Calculated defect formation energy, density of states near the Fermi level and maximum shift of a host atom of point defects in crystals that contain selenium

rVV10 calculations in the unnamed plane-wave code give the defect formation energy, density of states near the Fermi level and maximum shift of a host atom shown below for 6 point defects in crystals that contain selenium.

| crystal | crystal structure | defect | defect formation energy (eV) | DOS within 0.4 eV of the Fermi level (states/eV per atom) | max. shift of a host atom (Å) |
|---|---|---|---|---|---|
| NbWSe4 | P-6m2 | W-on-Se antisite (next to 3 Nb), cell of 24 atoms | 4.23 | 0.225 | 0.136 |
| Sc2GeTe2Se2 | R3m | Te vacancy (next to 3 Ge), cell of 27 atoms | 1.84 | 0.288 | 0.168 |
| Hf5Te3Se7 | P3m1 | Te vacancy (site 3 of 3), cell of 44 atoms | 2.57 | 0.319 | 0.336 |
| TiPt2SnSe8 | P3m1 | Se vacancy (site 1 of 8), cell of 35 atoms | 1.84 | 0.371 | 0.418 |
| SnPbTeSe2 | R3m | Pb-on-Sn antisite, cell of 35 atoms | 0.23 | 0.519 | 0.171 |
| PdSe2 | Pa-3 | Li interstitial, cell of 25 atoms | -0.23 | 0.582 | 0.302 |

Values of density of states near the Fermi level run from 0.225 states/eV per atom (the W-on-Se antisite in NbWSe4) up to 0.582 states/eV per atom (the Li interstitial in PdSe2). A higher density of states near the Fermi level mostly goes with a lower defect formation energy. An exception: the Te vacancy in Hf5Te3Se7 has the higher density of states near the Fermi level (0.319 states/eV per atom against 0.288 states/eV per atom for the Te vacancy in Sc2GeTe2Se2) but a higher defect formation energy (2.57 eV against 1.84 eV).

All defects are neutral. Their energies refer to atoms exchanged with the pure elements.